Calculations with r2SCAN in VASP were carried out for 10 point defects in crystals that contain indium, and the resulting maximum gap near the Fermi level, maximum shift of a host atom and outward shift of the neighbours are collected in the table.

| crystal | crystal structure | defect | max. gap near the Fermi level (eV) | max. shift of a host atom (Å) | mean outward shift of neighbours (Å) |
|---|---|---|---|---|---|
| ScInN2 | R-3m | Sc-on-In antisite, cell of 32 atoms | 1.47 | 0.05 | -0.03 |
| ScInO3 | R-3 | In-on-Sc antisite, cell of 40 atoms | 3.57 | 0.06 | 0.05 |
| AlIn2Sb3 | I-4m2 | Al-on-In antisite, cell of 30 atoms | 0.67 | 0.13 | -0.13 |
| AlGa2InP4 | Amm2 | Al-on-In antisite, cell of 32 atoms | 1.60 | 0.14 | -0.14 |
| GaInO3 | R3c | In-on-Ga antisite, cell of 40 atoms | 2.44 | 0.15 | 0.12 |
| InAlN2 | R3m | In vacancy, cell of 27 atoms | 0.84 | 0.19 | 0.03 |
| AlGa2In3P6 | P3m1 | P-on-In antisite (site 2 of 3), cell of 36 atoms | 0.33 | 0.20 | -0.10 |
| AlGaIn4Sb6 | Pm | In vacancy (site 4 of 4), cell of 23 atoms | 0.34 | 0.34 | -0.24 |
| AlIn2N3 | Cm | N vacancy (site 6 of 6), cell of 35 atoms | 1.58 | 0.35 | 0.08 |
| In6AsP5 | C222 | P vacancy (site 1 of 3), cell of 23 atoms | 0.31 | 0.65 | -0.15 |

A larger maximum gap near the Fermi level mostly goes together with a larger outward shift of the neighbours in this table. A counterexample is given by the Al-on-In antisite in AlGa2InP4 and the In vacancy in InAlN2. Although the Al-on-In antisite in AlGa2InP4 has the larger maximum gap near the Fermi level (1.60 eV against 0.84 eV), a smaller outward shift of the neighbours is obtained for it (-0.14 Å against 0.03 Å). The largest maximum gap near the Fermi level in the table is found for the In-on-Sc antisite in ScInO3 (3.57 eV), and the smallest maximum gap near the Fermi level for the P vacancy in In6AsP5 (0.31 eV).